# Maximum zone-centre phonon frequency without LO shift, shear modulus, minimum optical phonon frequency and density for crystals that contain silicon

Calculated values of maximum zone-centre phonon frequency without LO shift, shear modulus, minimum optical phonon frequency and density for 8 crystals that contain silicon follow. Method: PET-OMat-S. Program: UPET.

| crystal | structure | max. phonon at Γ, no LO shift (cm⁻¹) | shear modulus (GPa) | min. optical phonon at Γ (cm⁻¹) | density (g/cm³) |
|---|---|---|---|---|---|
| PdRuSi4 | P4/mmm | 340.4 | 18 | 103 | 5.7 |
| Si5Sn3 | Pmm2 | 425.8 | 34 | 48 | 4.0 |
| TaNi2Si | P4mm | 322.4 | 37 | 112 | 10.6 |
| IrRuSi4 | P4/mmm | 351.4 | 46 | 111 | 7.2 |
| Co2NiIrSi8 | R3m | 372.1 | 48 | 63 | 6.0 |
| Mn2SiO4 | spinel | 782.2 | 76 | 103 | 4.4 |
| SiGe4PbN8 | C2/m | 752.4 | 131 | 91 | 7.0 |
| Si4PbC5 | R3m | 898.8 | 133 | 72 | 5.3 |

Si4PbC5 has the highest maximum zone-centre phonon frequency without LO shift in the table (898.8 cm⁻¹), and TaNi2Si has the lowest maximum zone-centre phonon frequency without LO shift (322.4 cm⁻¹). In most cases, the shear modulus is higher where the maximum zone-centre phonon frequency without LO shift is higher. One case against the trend: for Si5Sn3 the maximum zone-centre phonon frequency without LO shift is 425.8 cm⁻¹ and the shear modulus is 34 GPa, for IrRuSi4 the maximum zone-centre phonon frequency without LO shift is 351.4 cm⁻¹ and the shear modulus is 46 GPa. The higher maximum zone-centre phonon frequency without LO shift here comes with the lower shear modulus.